Maximum atomic spin moment and gap between filled and empty levels of palladium-doped crystals that contain oxygen

Below are 8 palladium-doped crystals that contain oxygen with their maximum atomic spin moment and gap between filled and empty levels, all computed with HSE06 using VASP. Geometries come from an earlier relaxation with r2SCAN.

\begin{tabular}{lrrrr}
\hline
crystal & crystal structure & defect & max. spin moment of an atom (μB) & gap between filled and empty levels (eV) \\
\hline
SrNi4O8 & R-3m & Pd-doped, cell of 26 atoms & 0.88 & 1.62 \\
ZnO & wurtzite & Pd-doped, cell of 36 atoms & 1.32 & 1.02 \\
BiFeO3 & R3c & Pd-doped, cell of 30 atoms & 4.12 & 0.00 \\
Ba6Ni5O15 & R32 & Pd-doped, cell of 26 atoms & 1.70 & 2.44 \\
In2O3 & R-3c & Pd-doped, cell of 30 atoms & 0.73 & 0.00 \\
LaAlO3 & R-3c & Pd-doped, cell of 40 atoms & 0.59 & 1.64 \\
GeNi2O4 & spinel & Pd-doped, cell of 28 atoms & 1.72 & 2.39 \\
LiNbO3 & R3c & Pd-doped, cell of 40 atoms & 0.24 & 0.54 \\
\hline
\end{tabular}

The table shows no clear relation between gap between filled and empty levels and maximum atomic spin moment. The maximum atomic spin moment is largest for Pd-doped BiFeO3 (4.12 μB) and smallest for Pd-doped LiNbO3 (0.24 μB).